### Computed maximum zone-centre phonon frequency without LO shift, formation energy and bulk modulus of crystals that contain gallium

I calculated the maximum zone-centre phonon frequency without LO shift, formation energy and bulk modulus of 17 crystals that contain gallium with r2SCAN in the unnamed plane-wave code. The results are in the table.

```
crystal	max. phonon at Γ, no LO shift (cm⁻¹)	formation energy (eV/atom)	bulk modulus (GPa)
GaIn2Sb2As (Imm2)	223	-0.2612	49.90
AlGaIn4Sb6 (P3m1)	309	-0.2161	46.08
AlGa5N6 (R3)	705	-0.8152	199.52
AlGaInP3 (Imm2)	434	-0.5285	81.49
Ga2SbAs (P-4m2)	245	-0.3094	61.42
Ga2CdO4 (I-4)	744	-1.7898	84.37
AlGa3In2N6 (P31m)	741	-0.5920	176.02
AlGa2AsP2 (P3m1)	429	-0.5692	83.54
AlGaInAs3 (Cm)	352	-0.4844	68.07
AlGaInP3 (Cm)	428	-0.5238	81.53
GaAgO2 (R-3m)	670	-1.4235	160.33
GaIn3Sb2As2 (P-4m2)	232	-0.2803	51.76
AlGaInN3 (Cm)	706	-0.7515	179.66
GaAlSb2 (P3m1)	320	-0.2393	54.37
AlGa2InO6 (P-3m1)	704	-2.2132	209.92
GaInAs2 (P-4m2)	243	-0.4014	63.95
GaInCdTe4 (I-4)	209	-0.4935	28.10
```

On the whole, the bulk modulus is higher where the maximum zone-centre phonon frequency without LO shift is higher. Ga2CdO4 and AlGa2InO6 go against this. The maximum zone-centre phonon frequency without LO shift of Ga2CdO4 is higher (744 cm⁻¹ against 704 cm⁻¹), but its bulk modulus is lower (84.37 GPa against 209.92 GPa). Down one group, with the rest of the formula fixed, the maximum zone-centre phonon frequency without LO shift falls at each step: AlGaInN3 706 cm⁻¹, AlGaInP3 (Cm) 428 cm⁻¹, AlGaInAs3 352 cm⁻¹. The maximum zone-centre phonon frequency without LO shift is highest for Ga2CdO4 (744 cm⁻¹) and lowest for GaInCdTe4 (209 cm⁻¹).